Table of mean nearest-neighbour distance and formation energy across crystals that contain zirconium

Using HSE06 in the unnamed plane-wave code, we computed the mean nearest-neighbour distance and formation energy of 13 crystals that contain zirconium. The table summarizes what came out.

| crystal | mean nearest-neighbour distance (Å) | formation energy (eV/atom) |
|---|---|---|
| ZrV2 (cubic Laves) | 2.72 | 0.1179 |
| ZrTa2NbSi2 (Fmm2) | 2.63 | −0.7114 |
| ZrTiSi2Ge2 (F222) | 2.63 | −0.4959 |
| Zr2Ti2SiGe (P4mm) | 2.62 | −0.4622 |
| ZrCu2 (Cmcm) | 2.62 | −0.0134 |
| Zr2AlSi2 (Immm) | 2.57 | −0.8261 |
| ZrRuSi (Ima2) | 2.57 | −1.1154 |
| ZrHfTi2Si4 (Pm) | 2.52 | −0.8814 |
| ZrNiSi2 (Pmn2_1) | 2.44 | −0.6902 |
| Ba2ZrSnO6 (Fm-3m) | 2.24 | −2.8597 |
| Zr3Ta5N8 (Amm2) | 2.21 | −1.3830 |
| ZrHfTi2N4 (Pmm2) | 2.17 | −1.7044 |
| ZrTiO4 (Pc) | 1.90 | −3.3843 |

Of the crystals listed, ZrV2 has the highest formation energy (0.1179 eV/atom) and ZrTiO4 has the lowest formation energy (−3.3843 eV/atom). Sorting by mean nearest-neighbour distance and by formation energy gives broadly similar orders, since crystals with a larger mean nearest-neighbour distance tend to have a higher formation energy. ZrRuSi and ZrNiSi2 go against this tendency. The mean nearest-neighbour distance of ZrRuSi (2.57 Å) is larger than that of ZrNiSi2 (2.44 Å), yet its formation energy (−1.1154 eV/atom) is lower than the formation energy of ZrNiSi2 (−0.6902 eV/atom). Ba2ZrSnO6 and Zr3Ta5N8 have nearly the same mean nearest-neighbour distance (2.24 Å and 2.21 Å), but clearly different formation energy: −2.8597 eV/atom against −1.3830 eV/atom.